A table of density of states near the Fermi level, mean nearest-neighbour distance and work function for films that contain lithium

For this exercise we take 9 films that contain lithium and tabulate their density of states near the Fermi level, mean nearest-neighbour distance and work function, values that were calculated with PBE using VASP.

| crystal | crystal structure | film | DOS within 0.2 eV of the Fermi level (states/eV per atom) | mean nearest-neighbour distance (Å) | work function (eV) |
|---|---|---|---|---|---|
| CaLiMg2(11-20) | – | 7 Å, Li at the surface | 0.9 | 3.257 | 3.25 |
| Li5Ga6In4Ru5(110) | – | 11 Å, In at the surface | 0.5 | 2.596 | 4.16 |
| LiAuSn(10-10) | – | 8 Å, Sn at the surface | 0.3 | 2.831 | 4.52 |
| LiCoO2(110) | P4/mmm | 4.2 Å | 0.6 | 1.899 | 4.82 |
| Li3Ge2B3C13(010) | – | 12 Å, Ge at the surface | 0.1 | 1.607 | 3.45 |
| Li3Si2B3C13(010) | – | 12 Å, Si at the surface | 0.0 | 1.596 | 3.83 |
| Li3Be5In2As5(100) | – | 9 Å, In at the surface | 0.2 | 2.440 | 4.13 |
| LiPb(110) | CsCl type | 5.0 Å | 0.6 | 3.036 | 3.45 |
| Li5Al9Pb6(100) | – | 10 Å, Pb at the surface | 0.4 | 2.765 | 3.69 |

Of all the crystals in the table, CaLiMg2(11-20) has the largest mean nearest-neighbour distance, 3.257 Å, and Li3Si2B3C13(010) the smallest, 1.596 Å. Broadly speaking, the crystals with a higher density of states near the Fermi level are also those with a larger mean nearest-neighbour distance, though the link is a tendency rather than a rule. One exception is LiCoO2(110) compared with LiAuSn(10-10). Its density of states near the Fermi level of 0.6 states/eV per atom exceeds the 0.3 states/eV per atom of LiAuSn(10-10), while its mean nearest-neighbour distance of 1.899 Å is smaller than the 2.831 Å of LiAuSn(10-10).